Surface energy, density of states near the Fermi level and work function for a set of films that contain nickel

For 8 films that contain nickel, I calculated the surface energy, density of states near the Fermi level and work function with PBEsol in GPAW. The results are in the table below.

```
crystal        crystal structure    film  surface energy (J/m²)  DOS within 0.2 eV of the Fermi level (states/eV per atom)  work function (eV)
Ni3Pt2(001)                 C2/m   8.3 Å                    2.5                                                        1.6                4.92
CoNiSi4(100)                C2/m  12.3 Å                    1.5                                                        0.3                4.93
FeNi(100)                   Pmmn   5.0 Å                    2.7                                                        1.2                4.35
NiGe(11-20)                 R-3m   9.8 Å                    1.0                                                        0.6                4.68
NiAs2(100)                  Pnnm   4.7 Å                    1.6                                                        0.6                4.81
Al3CoNi2(010)             P2_1/m   6.0 Å                    1.9                                                        0.6                4.91
YNi2Si2(100)              I4/mmm   5.9 Å                    2.0                                                        0.6                4.20
HfNiGe2(100)              Pmn2_1   3.9 Å                    1.4                                                        0.4                4.81
```

Crystals with a higher surface energy tend, on the whole, to have a higher density of states near the Fermi level as well. This does not hold for CoNiSi4(100) and NiGe(11-20). The surface energy of CoNiSi4(100) is higher, at 1.5 J/m² against 1.0 J/m², but its density of states near the Fermi level is lower, at 0.3 states/eV per atom against 0.6 states/eV per atom. The density of states near the Fermi level ranges from 0.3 states/eV per atom for CoNiSi4(100) to 1.6 states/eV per atom for Ni3Pt2(001).